**Electron affinity and minimum direct gap of films with (010) faces**

The table lists the electron affinity and minimum direct gap of 11 films with (010) faces. All values were calculated with HSE06@PBE in GPAW. Before these calculations, the structures were relaxed with r2SCAN.

```
crystal       crystal structure              film  electron affinity (eV)  minimum direct gap (eV)
SiGeO4(010)                  Pc            21.2 Å                   4.453                    4.959
Nb2O5(010)                 Pmmn             6.4 Å                   3.172                    4.821
KSeCN(010)                 Pbcm            13.4 Å                   1.568                    4.655
CaH2(010)                  Pnma             5.3 Å                   0.877                    4.493
ZrHfO4(010)                Pmmn             5.4 Å                   1.565                    4.337
GaAlAs2(010)                 Cm             8.0 Å                   3.471                    2.419
BaSe2(010)                 C2/c             4.8 Å                   3.587                    2.365
InAgS2(010)              Pna2_1             8.2 Å                   4.349                    2.322
ZrHfSe4(010)             P2_1/m             7.9 Å                   3.825                    1.789
CaLiN(010)                 Pnma             3.6 Å                   2.062                    1.313
Si3Ge(010)               Pmc2_1  20.1 Å, H-capped                   3.464                    1.193
```

No clear relation between the minimum direct gap and the electron affinity is apparent in these data. SiGeO4(010) has the largest electron affinity, at 4.453 eV, and CaH2(010) the smallest, at 0.877 eV.